For 13 crystals of three elements, the mean nearest-neighbour distance and density of states near the Fermi level are given in the following table. The values were obtained from calculations with PBE in VASP.

```
crystal,mean nearest-neighbour distance (Å),DOS within 0.2 eV of the Fermi level (states/eV per atom)
Cd2RhW (Heusler),2.8282,2.01
Tb2BiO2 (I4/mmm),2.5258,1.74
ZrCuN2 (R-3m),2.2271,0.79
Co2NiS4 (C2/m),2.2468,0.60
TiNiSi4 (Amm2),2.4657,0.56
Mn2NF (R-3m),2.1107,0.53
Al2Ni3Cu (P-6m2),2.4000,0.48
VWC (P3m1),2.0617,0.47
HfTiN (Pmn2_1),2.1453,0.47
In2Cu3Sn2 (C2/m),2.7467,0.40
Ta5C2N3 (R-3m),2.2065,0.39
Zr2NbGe6 (C222),2.7363,0.32
ZrSiSe4 (Cmmm),2.5296,0.18
```

The density of states near the Fermi level ranges from 0.18 states/eV per atom for ZrSiSe4 to 2.01 states/eV per atom for Cd2RhW. The mean nearest-neighbour distance does not follow the density of states near the Fermi level in any clear way for the crystals listed here.